**Computed density of states near the Fermi level, mean nearest-neighbour distance and density for crystals of space group Pm**

I calculated the density of states near the Fermi level, mean nearest-neighbour distance and density of 12 crystals of space group Pm with rev-vdW-DF2 in VASP and list the results in the table below. I list the mean atomic mass for reference. It follows from the chemical formula rather than from the calculations. Calculations of this type leave open whether each crystal can be made. Several of them are known only on paper.

| crystal | DOS within 0.2 eV of the Fermi level (states/eV per atom) | mean nearest-neighbour distance (Å) | density (g/cm³) | mean atomic mass (u) |
|---|---|---|---|---|
| Nb3Ir3Si2GeSn | 0.66 | 2.51 | 10.489 | 110 |
| Pt2Te2SeS | 0.32 | 2.57 | 9.585 | 126 |
| NbRhTe2Se2 | 0.21 | 2.60 | 7.097 | 101 |
| ZrMoTe2Se2 | 0.55 | 2.67 | 6.754 | 100 |
| CuSnO2 | 0.30 | 2.04 | 6.418 | 54 |
| ZrTeSe2 | 0.22 | 2.69 | 6.149 | 94 |
| TaMoS4 | 0.45 | 2.43 | 6.097 | 68 |
| HfTi3Si4 | 0.30 | 2.51 | 5.868 | 54 |
| Sn2TeSe2S | 0.16 | 2.72 | 5.705 | 93 |
| ZrTeS2 | 0.17 | 2.54 | 5.020 | 71 |
| VSnSe2S2 | 0.46 | 2.45 | 4.941 | 65 |
| B3SbN4 | 0.18 | 1.56 | 4.577 | 26 |

Of all entries, Nb3Ir3Si2GeSn has the highest density (10.489 g/cm³) and B3SbN4 the lowest (4.577 g/cm³). In general, the mean atomic mass is higher where the density is higher, although the trend is not strict.

An exception: CuSnO2 has a higher density than Sn2TeSe2S (6.418 g/cm³ against 5.705 g/cm³), yet its mean atomic mass of 54 u is lower than the 93 u of Sn2TeSe2S. The lower density of Sn2TeSe2S compared with CuSnO2 comes from its larger volume per atom, 26.9 Å³ against 13.9 Å³. Density equals the mean atomic mass over the volume per atom, so the extra room outweighs the heavier atoms of Sn2TeSe2S. HfTi3Si4 and ZrTeS2 form a further counterexample. Here HfTi3Si4 has the higher density, 5.868 g/cm³ compared with 5.020 g/cm³ for ZrTeS2, whereas its mean atomic mass, 54 u, is lower than the 71 u found for ZrTeS2. Density is the mean atomic mass divided by the volume per atom. Thus ZrTeS2, with a volume per atom of 23.4 Å³ against 15.4 Å³ for HfTi3Si4, ends up less dense although its atoms are heavier.